Listed below are the volume per atom and effective electron mass of 13 crystals that contain cadmium. The numbers come from calculations with LDA as the method and Quantum ESPRESSO as the code.

```
crystal      structure  volume per atom (Å³)  electron mass (mₑ)
CdSnO3             R-3                 12.58                0.18
Cd6SeS5           P3m1                 24.51                0.09
Mg4ZnCdO6         P2/m                  9.71                0.31
Cd8SeS7           P3m1                 24.36                0.09
CdAs2O6          P-31m                 10.92                0.26
Zn3Cd2Se2S3        R3m                 21.81                0.11
Cd2HgCl6          Immm                 23.65                0.31
BaCdF4          P4/mmm                 15.36                0.47
ZnCdSe2          P-4m2                 24.21                0.06
In2CdTe4           I-4                 32.97                0.07
ZnCdSeS           P3m1                 22.61                0.09
Mg4CdHgO6         P2/m                 10.40                0.27
CdP2O6           P-31m                  9.48                0.39
```

No crystal here exceeds In2CdTe4 in volume per atom, which reaches 32.97 Å³, and none falls below CdP2O6, which comes to 9.48 Å³. Crystals with a larger effective electron mass tend to have a smaller volume per atom. Compare Cd2HgCl6 with CdSnO3: although Cd2HgCl6 has the larger effective electron mass, 0.31 mₑ as opposed to 0.18 mₑ, its volume per atom (23.65 Å³) is larger than that of CdSnO3 (12.58 Å³).